## Computed longitudinal speed of sound, Debye temperature, estimated Vickers hardness and bulk modulus across crystals of space group Imm2

Using VASP with PBEsol, we calculated the longitudinal speed of sound, Debye temperature, estimated Vickers hardness and bulk modulus of 19 crystals of space group Imm2. The results are tabulated here.

<table>
<tr><th>crystal</th><th>longitudinal speed of sound (km/s)</th><th>elastic Debye temperature (K)</th><th>estimated Vickers hardness (GPa)</th><th>bulk modulus (GPa)</th></tr>
<tr><td>AlB2P3</td><td>9.6</td><td>787.84</td><td>14.0</td><td>131.0</td></tr>
<tr><td>Si3C</td><td>9.2</td><td>701.39</td><td>11.0</td><td>131.6</td></tr>
<tr><td>Al4GaP5</td><td>7.4</td><td>505.40</td><td>7.1</td><td>86.5</td></tr>
<tr><td>Al5As4P</td><td>6.1</td><td>403.45</td><td>6.1</td><td>75.1</td></tr>
<tr><td>AlGa2As2P</td><td>5.5</td><td>375.35</td><td>6.7</td><td>75.5</td></tr>
<tr><td>Ga5As3P2</td><td>5.3</td><td>368.16</td><td>7.1</td><td>75.1</td></tr>
<tr><td>InB2Sb2As</td><td>5.1</td><td>360.57</td><td>8.3</td><td>83.9</td></tr>
<tr><td>Si3GeSn2</td><td>5.3</td><td>349.89</td><td>6.3</td><td>67.1</td></tr>
<tr><td>AlGaIn3P5</td><td>5.4</td><td>345.50</td><td>5.7</td><td>73.6</td></tr>
<tr><td>Al2Ga2InAs5</td><td>5.0</td><td>322.17</td><td>5.6</td><td>67.4</td></tr>
<tr><td>Ga2In3AsP4</td><td>5.0</td><td>321.05</td><td>5.6</td><td>70.1</td></tr>
<tr><td>Al2InAs3</td><td>5.0</td><td>319.44</td><td>5.3</td><td>66.6</td></tr>
<tr><td>Al4BSb5</td><td>4.8</td><td>299.41</td><td>5.0</td><td>59.4</td></tr>
<tr><td>AlGa2Sb2As</td><td>4.5</td><td>286.29</td><td>5.1</td><td>57.8</td></tr>
<tr><td>In3As2P</td><td>4.3</td><td>253.85</td><td>4.3</td><td>59.0</td></tr>
<tr><td>Al2InSb3</td><td>4.2</td><td>246.32</td><td>3.9</td><td>50.0</td></tr>
<tr><td>In3SbAsP</td><td>4.0</td><td>231.34</td><td>3.8</td><td>53.4</td></tr>
<tr><td>GaIn2Sb2As</td><td>3.8</td><td>221.78</td><td>3.7</td><td>48.8</td></tr>
<tr><td>In3Sb2As</td><td>3.7</td><td>206.65</td><td>3.4</td><td>46.4</td></tr>
</table>

Longitudinal speeds of sound range from 3.7 km/s for In3Sb2As to 9.6 km/s for AlB2P3. In general, longitudinal speed of sound and Debye temperature rise together in this set. Compared with InB2Sb2As, AlGaIn3P5 has a higher longitudinal speed of sound (5.4 km/s versus 5.1 km/s) and yet a lower Debye temperature (345.50 K versus 360.57 K). A mean longitudinal speed of sound of 4.5 km/s is found for the 10 crystals that contain indium. The remaining crystals average 6.4 km/s.